Change in volume per atom and maximum gap near the Fermi level computed for a set of point defects in crystals that contain aluminium

We calculated change in volume per atom and maximum gap near the Fermi level for 13 point defects in crystals that contain aluminium. All values come from PBE calculations carried out in VASP.

| crystal | crystal structure | defect | change in volume (%) | max. gap near the Fermi level (eV) |
|---|---|---|---|---|
| Al3Ga3As2P4 | Pmm2 | Ge-doped, cell of 24 atoms | 0.3 | 0.95 |
| Al5GaN6 | Cm | 8.33% O | 1.6 | 3.12 |
| Al2GaIn2N5 | R3m | O-doped, cell of 30 atoms | 1.2 | 0.29 |
| Al2Ga3InN6 | Cm | P-doped, cell of 24 atoms | 5.3 | 0.94 |
| InAlN2 | Cm | 11.1% Si | -0.2 | 0.97 |
| Al3GaAsP3 | Pmm2 | Hg-doped, cell of 32 atoms | 1.3 | 1.26 |
| GaAl3As4 | P-4m2 | Sn-doped, cell of 32 atoms | 2.2 | 0.98 |
| Al2InN3 | Cmc2_1 | Cd-doped, cell of 36 atoms | 0.4 | 1.93 |
| Al5Sb2As2P | Cm | Si-doped, cell of 30 atoms | -0.1 | 0.83 |
| Al2GaInP4 | Pm | Hg-doped, cell of 32 atoms | -0.2 | 1.06 |
| ScAlN2 | P4/mmm | Ga-doped, +2% biaxial strain in the (001) plane, cell of 32 atoms | -1.0 | 1.13 |
| AlN | wurtzite | In-doped, cell of 48 atoms | 1.8 | 3.65 |
| AlGaSbP | R3m | Zn-doped, cell of 28 atoms | -0.7 | 0.33 |

Sorting the crystals by maximum gap near the Fermi level does not bring any clear order into their changes in volume per atom. In maximum gap near the Fermi level, the table spans from O-doped Al2GaIn2N5, at 0.29 eV, up to In-doped AlN, at 3.65 eV. Ge-doped Al3Ga3As2P4 and P-doped Al2Ga3InN6 have nearly the same maximum gap near the Fermi level (0.95 eV and 0.94 eV), yet their changes in volume per atom differ clearly: 0.3 % and 5.3 %.